Crystals that contain hafnium: minimum direct gap and volume per atom

For 9 crystals that contain hafnium, the minimum direct gap and volume per atom were calculated with LDA. The calculations were run in GPAW, and the results are collected in the table.

```
crystal            minimum direct gap (eV)  volume per atom (Å³)
Hf3Ge3N8 (Pm)                         1.53                 13.88
HfPbO3 (R3m)                          2.97                 13.85
NaLaHf2O6 (Fm-3m)                     2.84                 13.24
HfTiO4 (Cmmm)                         2.26                 11.13
HfTiO4 (P2_1/c)                       2.18                 11.11
HfAl2CdO6 (P-3m1)                     1.65                 10.87
HfTiO4 (Pc)                           3.01                 10.45
Hf2SiGeO8 (I-4)                       4.61                  9.76
HfO2 (Pnma)                           3.19                  9.50
```

Among the listed crystals, the volume per atom is largest for Hf3Ge3N8, at 13.88 Å³, and smallest for HfO2, at 9.50 Å³. In general, the minimum direct gap is smaller where the volume per atom is larger. An exception is found for HfPbO3 and HfAl2CdO6: the volume per atom of HfPbO3 is larger (13.85 Å³ against 10.87 Å³), yet its minimum direct gap is larger (2.97 eV against 1.65 eV). Likewise, NaLaHf2O6 is found to have a larger volume per atom than HfTiO4 (P2_1/c) (13.24 Å³ and 11.11 Å³, respectively), yet a minimum direct gap that is larger (2.84 eV and 2.18 eV). Hf3Ge3N8 and HfPbO3 are almost alike in volume per atom (13.88 Å³, 13.85 Å³) but clearly apart in minimum direct gap (1.53 eV, 2.97 eV).